We calculated the maximum zone-centre phonon frequency without LO shift and density of 10 crystals that contain nickel with PBE, using SIESTA, and collect the results here.

| crystal | max. phonon at Γ, no LO shift (cm⁻¹) | density (g/cm³) |
|---|---|---|
| AlNi (CsCl type) | 282 | 5.853 |
| VNiF (R3m) | 458 | 6.193 |
| NiAs2 (C2/c) | 309 | 6.407 |
| AlNiCuAg (F-43m) | 270 | 7.781 |
| Ni2CuSn (P-6m2) | 302 | 7.965 |
| NiGe (CsCl type) | 118 | 8.296 |
| InNi6As (P4/mmm) | 274 | 9.058 |
| FeCoNiPd (Pmmm) | 250 | 9.427 |
| NiW (P4/mmm) | 229 | 14.952 |
| CoNiW2 (P4/mmm) | 218 | 14.994 |

Crystals with a higher maximum zone-centre phonon frequency without LO shift mostly have a lower density, though the trend is not strict. The trend does not hold for NiAs2 and AlNi. With 309 cm⁻¹ against 282 cm⁻¹, NiAs2 has the higher maximum zone-centre phonon frequency without LO shift, and still its density, at 6.407 g/cm³, is higher than that of AlNi, at 5.853 g/cm³. Of all the crystals listed, CoNiW2 has the highest density (14.994 g/cm³) and AlNi the lowest (5.853 g/cm³).